**Calculated effective hole mass, effective electron mass and minimum direct gap of crystals that contain magnesium**

The following table contains effective hole mass, effective electron mass and minimum direct gap for 8 crystals that contain magnesium. The values were calculated with FLEUR at the LDA (VWN) level. The geometries used here had been relaxed with PBE. No calculation is required for the mean atomic mass, which is determined by the formula.

```
crystal,structure,hole mass (mₑ),electron mass (mₑ),mean atomic mass (u),minimum direct gap (eV)
SrMgTeSe,R3m,0.387,0.15,79.6,1.6
MgZnSe2,P3m1,0.307,0.11,61.9,1.3
SrMgBr4,R-3m,1.132,0.28,71.9,2.9
Mg3PbF8,Pm-3m,2.113,0.77,36.0,4.8
MgTe,zinc blende,0.390,0.16,76.0,2.1
MgZn3O4,Amm2,0.601,0.21,35.6,1.2
CaMgTeSe,R3m,0.362,0.17,67.7,1.7
MgCd2WO6,I4/m,3.360,0.32,52.9,1.6
```

Among the crystals listed, Mg3PbF8 has the largest effective electron mass, at 0.77 mₑ, and MgZnSe2 the smallest, at 0.11 mₑ. Crystals with a larger effective electron mass tend to have a larger effective hole mass as well. This tendency is not followed by Mg3PbF8 and MgCd2WO6. Although Mg3PbF8 has the larger effective electron mass (0.77 mₑ against 0.32 mₑ), its effective hole mass is smaller (2.113 mₑ against 3.360 mₑ). The 3 crystals that contain selenium have a mean effective electron mass of 0.14 mₑ, the others one of 0.35 mₑ.